### Calculated surface energy, density of states near the Fermi level and mean nearest-neighbour distance of films with (100) faces that contain boron

Calculations with PBE in the unnamed code give the surface energy, density of states near the Fermi level and mean nearest-neighbour distance of the 8 films with (100) faces that contain boron shown in the table.

| crystal | crystal structure | film | surface energy (J/m²) | DOS within 0.2 eV of the Fermi level (states/eV per atom) | mean nearest-neighbour distance (Å) |
|---|---|---|---|---|---|
| Mn2AlB2(100) | Cmmm | 7.2 Å | 3.129 | 0.557 | 2.010 |
| TiFeB2(100) | Pmn2_1 | 4.5 Å | 3.048 | 0.663 | 1.964 |
| FeCoB2(100) | Pmn2_1 | 4.5 Å | 3.015 | 0.644 | 1.939 |
| FeNiB2(100) | I-4m2 | 4.4 Å | 2.821 | 0.603 | 1.920 |
| Ni2B(100) | I4/mcm | 5.0 Å | 2.524 | 0.639 | 1.969 |
| ScNbB2(100) | Pmn2_1 | 4.7 Å | 2.460 | 0.531 | 2.052 |
| LuNi2B2C(100) | I4/mmm | 3.5 Å | 2.137 | 0.536 | 1.805 |
| AlBP2(100) | C2/m | 11.8 Å | 0.706 | 0.251 | 2.017 |

- The surface energy ranges from 0.706 J/m² for AlBP2(100) to 3.129 J/m² for Mn2AlB2(100).
- The surface energy broadly follows the density of states near the Fermi level: crystals whose density of states near the Fermi level is higher mostly have a higher surface energy.
- The tendency does not hold for FeCoB2(100) and Mn2AlB2(100): the density of states near the Fermi level of FeCoB2(100) is higher (0.644 states/eV per atom against 0.557 states/eV per atom), while its surface energy is lower (3.015 J/m² against 3.129 J/m²).
- Averaged over the 3 crystals that contain iron, the surface energy is 2.961 J/m², compared with 2.191 J/m² for the rest.